Calculations with r2SCAN+D3(BJ) in VASP yielded the distance to the site's neighbours and change in volume per atom of 8 point defects in crystals that contain tellurium, which are listed below.

| crystal | crystal structure | defect | mean distance to neighbours (Å) | change in volume (%) |
|---|---|---|---|---|
| Ga2TeSe | P-6m2 | As-doped, cell of 32 atoms | 2.397 | -2.6 |
| In2TeSe | P-6m2 | 25% As | 2.577 | -2.5 |
| Ga2In2Te3S | P3m1 | 12.5% Mg | 2.586 | -1.3 |
| VMoTe3Se | P3m1 | Br-doped, cell of 24 atoms | 2.611 | -1.1 |
| AlGaIn2Te4 | P3m1 | Zn-doped, cell of 32 atoms | 2.612 | -1.2 |
| BiTeI | P6_3mc | S-doped, cell of 24 atoms | 2.781 | -2.1 |
| GaInTe2 | P3m1 | 5.56% Br | 2.856 | -0.8 |
| Te | P3_121 | 5.56% I | 3.100 | 1.0 |

The distance to the site's neighbours tends to be larger where the change in volume per atom is larger, although the trend is not strict. One departure from the trend involves Br-doped VMoTe3Se and S-doped BiTeI: Br-doped VMoTe3Se has the larger change in volume per atom of the two (-1.1 % versus -2.1 %) but the smaller distance to the site's neighbours (2.611 Å versus 2.781 Å). Of all entries, Te with 5.56% I shows the largest distance to the site's neighbours, 3.100 Å, and As-doped Ga2TeSe the smallest, 2.397 Å.